### Table of density of states near the Fermi level and work function for films with (10-10) faces

Below are the density of states near the Fermi level and work function of 13 films with (10-10) faces. All values were calculated with LDA using CP2K. Relaxation of the structures had been done with PBE in advance.

```
crystal         crystal structure    film  DOS within 0.2 eV of the Fermi level (states/eV per atom)  work function (eV)
Ni(10-10)                     hcp   4.3 Å                                                      2.119               5.231
Ti2O(10-10)             CdI2 type  15.5 Å                                                      0.936               3.378
V2AlC(10-10)             P6_3/mmc  10.1 Å                                                      0.821               4.032
LaZnNi(10-10)               P-62m  18.9 Å                                                      0.774               2.994
TiO(10-10)                  P-62m   7.3 Å                                                      0.757               3.541
V3CN2(10-10)                P-3m1  10.1 Å                                                      0.753               4.644
Zr2CO(10-10)                 R-3m   3.8 Å                                                      0.600               3.603
TiAlC2(10-10)                R-3m   4.4 Å                                                      0.485               3.950
Al3Ni2(10-10)               P-3m1  10.5 Å                                                      0.431               4.644
Zr2CN(10-10)                 R-3m   3.8 Å                                                      0.415               2.979
Ti3CN2(10-10)               P-3m1  10.5 Å                                                      0.409               4.091
ZrN(10-10)              NiAs type  11.1 Å                                                      0.402               3.600
CrGeTe2(10-10)              P-3m1  14.4 Å                                                      0.332               4.545
```

Density of states near the Fermi level ranges from 0.332 states/eV per atom for CrGeTe2(10-10) to 2.119 states/eV per atom for Ni(10-10). In these data, density of states near the Fermi level and work function do not appear to be related in any clear way.